The table below lists the density of states near the Fermi level, change in volume per atom and distance to the site's neighbours of 7 point defects in crystals that contain zirconium, all of which were calculated with LDA in the unnamed plane-wave code.

\begin{tabular}{lrrrrr}
\hline
crystal & crystal structure & defect & DOS within 0.4 eV of the Fermi level (states/eV per atom) & change in volume (\%) & mean distance to neighbours (Å) \\
\hline
ZrHfC & Pmn2\_1 & W-doped, cell of 24 atoms & 0.60 & -1.8 & 2.12 \\
Zr3HfTiN5 & R3m & Mo-doped, cell of 40 atoms & 0.33 & -0.7 & 2.23 \\
ZrHf2Ti2N5 & R3m & Ta-doped, cell of 40 atoms & 0.34 & -0.7 & 2.19 \\
ZrHfAs3Se & Cmm2 & Si-doped, +3\% biaxial strain in the (110) plane, cell of 24 atoms & 0.26 & -0.2 & 2.83 \\
Zr5Si2C3 & R-3m & As-doped, cell of 30 atoms & 0.33 & 0.1 & 2.80 \\
Zr3Hf3C2N2 & Pm & S-doped, cell of 30 atoms & 0.50 & 2.6 & 2.42 \\
Zr2NbMoN4 & Pmm2 & Pb-doped, cell of 32 atoms & 0.35 & 2.8 & 2.46 \\
\hline
\end{tabular}

The two ends of the range of density of states near the Fermi level are W-doped ZrHfC, with the highest density of states near the Fermi level of 0.60 states/eV per atom, and Si-doped ZrHfAs3Se, with the lowest density of states near the Fermi level of 0.26 states/eV per atom. There is a tendency in the table for a larger distance to the site's neighbours to go together with a lower density of states near the Fermi level, even if not every crystal fits it. One exception can be seen when comparing S-doped Zr3Hf3C2N2 with Ta-doped ZrHf2Ti2N5. Although S-doped Zr3Hf3C2N2 has the larger distance to the site's neighbours (2.42 Å against 2.19 Å), its density of states near the Fermi level of 0.50 states/eV per atom is higher than that of Ta-doped ZrHf2Ti2N5, which is 0.34 states/eV per atom. A mean density of states near the Fermi level of 0.48 states/eV per atom is found for the 3 crystals that contain carbon, against 0.32 states/eV per atom for all the others.